## Table of band gap and surface energy: films with (101) faces

The table gives band gap and surface energy for 6 films with (101) faces, calculated with AM05 in SIESTA 5.4.2.

| crystal | crystal structure | film | band gap (eV) | surface energy (J/m²) |
|---|---|---|---|---|
| KInTe2(101) | I4/mcm | 8.5 Å | 1.337 | 0.3 |
| SrCo2As2(101) | I4/mmm | 11.3 Å | 0.000 | 1.1 |
| NiRu(101) | P4/mmm | 10.5 Å | 0.000 | 2.6 |
| TaP4(101) | P4/mmm | 5.4 Å | 0.000 | 0.8 |
| BaZn2As2(101) | I4/mmm | 7.8 Å | 0.722 | 0.7 |
| Na4SeS(101) | P4/mmm | 11.5 Å | 2.424 | 0.2 |

Crystals with a higher surface energy mostly have a smaller band gap. Of the crystals listed, NiRu(101) has the highest surface energy (2.6 J/m²). The lowest belongs to Na4SeS(101) (0.2 J/m²).